# Computed values: formation energy and mean nearest-neighbour distance of crystals that contain cobalt

Each row is one of 8 crystals that contain cobalt. The formation energy and mean nearest-neighbour distance come from calculations with PBEsol. The program was the unnamed code.

| crystal | formation energy (eV/atom) | mean nearest-neighbour distance (Å) |
|---|---|---|
| MnCo3B4 (Pm) | -0.455 | 1.952 |
| Li2FeCoO4 (P2/m) | -1.526 | 1.977 |
| Co2Si (Pnma) | -0.536 | 2.280 |
| CoNiSi4 (R-3m) | -0.556 | 2.290 |
| Co3Mo3Si2GeSn (Pm) | -0.151 | 2.334 |
| MnCo2Ni3 (C2/m) | 0.005 | 2.426 |
| CoRu6Mo3 (P3m1) | 0.110 | 2.616 |
| CoRu5Sn6 (C2/m) | -0.027 | 2.657 |

The formation energy ranges from -1.526 eV/atom for Li2FeCoO4 to 0.110 eV/atom for CoRu6Mo3. Crystals with a larger mean nearest-neighbour distance tend to have a higher formation energy as well. The rule is not strict. Compare CoNiSi4 and MnCo3B4. CoNiSi4 has the larger mean nearest-neighbour distance, 2.290 Å against 1.952 Å. But its formation energy, -0.556 eV/atom, is lower than the -0.455 eV/atom of MnCo3B4.